## Band gap, maximum zone-centre phonon frequency without LO shift and minimum optical phonon frequency calculated for crystals that contain scandium

For 8 crystals that contain scandium, the band gap, maximum zone-centre phonon frequency without LO shift and minimum optical phonon frequency were calculated with PBE using CP2K, and the results are collected in the table.

```
crystal,structure,band gap (eV),"max. phonon at Γ, no LO shift (cm⁻¹)",min. optical phonon at Γ (cm⁻¹)
Sc3CdC,Pm-3m,0.00,378.06,114.8
ScAl2,cubic Laves,0.00,457.89,158.7
Sc3GaC,Pm-3m,0.00,462.30,29.4
YSc2GaN4,I4/mmm,0.54,507.38,-197.6
ScPS4,I-4,1.46,515.58,70.3
Sc2InN3,I4/mmm,0.57,562.52,129.1
ScInO3,R3,2.79,589.19,116.5
Sc2CS,R3m,0.83,649.72,47.7
```

Crystals with a larger band gap mostly had a higher maximum zone-centre phonon frequency without LO shift as well. ScPS4 did not follow this tendency. Its band gap was larger than that of Sc2InN3 (1.46 eV against 0.57 eV), yet its maximum zone-centre phonon frequency without LO shift was lower, at 515.58 cm⁻¹ against 562.52 cm⁻¹.

A negative number in the phonon table denoted an imaginary frequency. We read each such case as a sign that the structure was unstable in this form.